For 7 crystals that contain tin, the table shows volume per atom, maximum zone-centre phonon frequency without LO shift and band gap. These are results of r2SCAN+D3(BJ)-ATM calculations run in the unnamed code.

| crystal | volume per atom (Å³) | max. phonon at Γ, no LO shift (cm⁻¹) | band gap (eV) |
|---|---|---|---|
| SnO2 (I-42d) | 21.62 | 826.40 | 2.9 |
| Hf2SiSnO8 (I-4m2) | 11.89 | 958.59 | 4.2 |
| Cs2SnF6 (Fm-3m) | 20.97 | 560.08 | 6.8 |
| Ge3Sn3N8 (Imm2) | 11.50 | 847.62 | 1.0 |
| SnS2 (CdI2 type) | 23.24 | 344.97 | 1.8 |
| Zn2SiSnO6 (R3) | 9.74 | 779.94 | 2.9 |
| SnSiO4 (F-43m) | 22.15 | 1113.37 | 3.8 |

In this set, the band gap does not follow the maximum zone-centre phonon frequency without LO shift in any clear way. SnSiO4 has the highest maximum zone-centre phonon frequency without LO shift in the table, at 1113.37 cm⁻¹, and SnS2 the lowest, at 344.97 cm⁻¹.